The table lists mean nearest-neighbour distance and formation energy for 9 crystals of space group Pm. All values were calculated with PBEsol in VASP.

| crystal | mean nearest-neighbour distance (Å) | formation energy (eV/atom) |
|---|---|---|
| Al3In3Sb5As | 2.656 | -0.109 |
| Cd3Pd3P2 | 2.485 | -0.255 |
| V3CoNi3Si | 2.378 | -0.271 |
| AlGaIn4N6 | 2.025 | -0.285 |
| AlGa2AsN4 | 1.907 | -0.395 |
| Ni5Pd3Si2Ge6 | 2.369 | -0.438 |
| NiPt2IrSi4 | 2.377 | -0.715 |
| Al5Ga3N8 | 1.901 | -1.180 |
| HfW2SnO10 | 1.896 | -2.251 |

The mean nearest-neighbour distance is largest for Al3In3Sb5As (2.656 Å) and smallest for HfW2SnO10 (1.896 Å). Sorted by formation energy, the crystals show a mostly rising mean nearest-neighbour distance. A crystal with a higher formation energy usually has a larger mean nearest-neighbour distance. Compare AlGaIn4N6 and NiPt2IrSi4. For AlGaIn4N6, the formation energy is -0.285 eV/atom, for NiPt2IrSi4 it is -0.715 eV/atom. So the formation energy of AlGaIn4N6 is higher. But the mean nearest-neighbour distance of AlGaIn4N6, 2.025 Å, is smaller than that of NiPt2IrSi4, 2.377 Å.